Computed maximum atomic spin moments of selected crystals of four elements

Calculations with r2SCAN in VASP supplied the maximum atomic spin moments shown below for 10 crystals of four elements. Structural relaxation had been carried out earlier with PBE+U. Mean atomic masses are derived from the formulae, not from the calculations.

```
crystal        structure  mean atomic mass (u)  max. spin moment of an atom (μB)
LuNi6AgO8            R-3                    48                               0.1
SrVSiO5             C2/c                    31                               1.0
Ba2Co2NiO6          R-3m                    50                               2.8
LiCr3Al8O17           Cm                    22                               2.8
BaCr2Sb2O8           R-3                    47                               2.9
LuMn4Cu3O12         Im-3                    39                               3.3
KFeAsO4       P2_12_12_1                    33                               3.6
RbFe2P6O18           P-1                    25                               4.1
CsFeW2O8           P-3c1                    57                               4.2
Sr4Mn2Fe7O17          P1                    37                               4.3
```

The maximum atomic spin moment is largest for Sr4Mn2Fe7O17 and smallest for LuNi6AgO8, the two values being 4.3 μB and 0.1 μB. The values give no sign of a systematic link between the mean atomic mass and the maximum atomic spin moment. Averaged over the 4 crystals that contain iron, the maximum atomic spin moment is 4.0 μB. The remaining crystals average 2.1 μB.